## Crystals that contain cadmium: band gaps

The table holds calculated band gaps. It covers 15 crystals that contain cadmium. The calculations used PBEsol in VASP 6.6.1. Mean atomic mass comes from the chemical formula alone, not from the calculations.

```
crystal,mean atomic mass (u),band gap (eV)
Ta3Cd2 (P4/mbm),154,0.000
TmCd (CsCl type),141,0.000
CdPb3Se4 (Pm-3m),131,0.000
Cd2Hg2Te2SeS (Pmm2),124,0.000
CdPbSe2 (R3m),119,1.009
TlCd2AgSe4 (I-42m),107,0.000
Mn2Cd3Ni (P4/mmm),84,0.000
MgCd5Se3S3 (Pm),77,0.921
CdS (NiAs type),72,0.630
ZnCd5O6 (P-3m1),60,0.000
MgCd2O3 (P-3m1),50,0.598
Zn3CdO4 (Imm2),47,0.230
RbKCd2F6 (Fm-3m),46,2.978
Mg2BeCdS4 (Cm),37,2.463
ZnCdSi2O6 (R3),33,2.963
```

There is a negative tendency. Where the mean atomic mass is higher, the band gap is mostly smaller. Not every pair fits. For CdPbSe2 the mean atomic mass is 119 u and the band gap is 1.009 eV. For ZnCd5O6 they are 60 u and 0.000 eV. The band gap of CdPbSe2 is larger, although its mean atomic mass is higher. Likewise, the mean atomic mass of MgCd5Se3S3, 77 u, is higher than that of Zn3CdO4, 47 u. The band gap of MgCd5Se3S3 is larger, however: 0.921 eV compared with 0.230 eV.